### Calculated onset of strong absorption and reflectance at 589 nm for crystals of three elements

Here is a table of 9 crystals of three elements with their onset of strong absorption and reflectance at 589 nm, all calculated with WC in Elk. For the structures themselves, a relaxation with HSE06 was done first, and these calculations start from it.

| crystal | structure | onset of absorption above 10 per μm (eV) | reflectance at 589 nm (%) |
|---|---|---|---|
| Mg2ZnAs2 | P3m1 | 1.75 | 44 |
| MgSiAs2 | I-42d | 2.16 | 40 |
| MgAs2P2 | P2_1/c | 1.69 | 39 |
| Mg3ZnS4 | P-43m | 3.81 | 17 |
| LaAlO3 | cubic perovskite | 4.55 | 15 |
| CaHF | P4_222 | 3.69 | 9 |
| CaHF | P-43m | 3.67 | 9 |
| CaHF | P4/nmm | 4.12 | 9 |
| CaHF | half-Heusler | 4.92 | 8 |

If you compare reflectances at 589 nm and onsets of strong absorption, the crystals with the higher reflectances at 589 nm mostly have the lower onsets of strong absorption. The trend does not hold everywhere. Mg3ZnS4 has a higher reflectance at 589 nm than CaHF (P-43m) (17 % vs. 9 %), and still its onset of strong absorption (3.81 eV) is higher than that of CaHF (P-43m) (3.67 eV). Likewise, LaAlO3 has a higher reflectance at 589 nm than CaHF (P4_222) (15 % and 9 %), while the onset of strong absorption of LaAlO3, 4.55 eV, is higher than the 3.69 eV found for CaHF (P4_222).